### Calculated minimum optical phonon frequency, maximum zone-centre phonon frequency without LO shift and volume per atom of crystals of space group P6_3/mmc

For 10 crystals of space group P6_3/mmc, the table shows minimum optical phonon frequency, maximum zone-centre phonon frequency without LO shift and volume per atom. These are results of PBEsol calculations run in the unnamed code.

| crystal | min. optical phonon at Γ (cm⁻¹) | max. phonon at Γ, no LO shift (cm⁻¹) | volume per atom (Å³) |
|---|---|---|---|
| Al3Rh | 87.5 | 387 | 15.12 |
| NaLiO2 | 72.0 | 738 | 10.33 |
| YbC6 | 60.7 | 1505 | 10.09 |
| Al | 84.6 | 321 | 16.24 |
| Cu3Ir | 60.0 | 259 | 12.11 |
| Ti3Ga | 133.4 | 288 | 15.72 |
| AgAuSe | −44.3 | 94 | 18.95 |
| LaAgO2 | 25.7 | 625 | 18.93 |
| ThSi | 44.6 | 258 | 32.52 |
| InSiPb | 14.9 | 152 | 23.86 |

The smallest volume per atom is that of YbC6, 10.09 Å³. The largest is that of ThSi, 32.52 Å³. As a rule, though with exceptions, a crystal with a larger volume per atom here has a lower maximum zone-centre phonon frequency without LO shift. One exception: LaAgO2 has a larger volume per atom than Cu3Ir, 18.93 Å³ against 12.11 Å³, but a higher maximum zone-centre phonon frequency without LO shift, 625 cm⁻¹ against 259 cm⁻¹. The table lists imaginary frequencies as negative values. Where one appears, the structure is not stable in this form.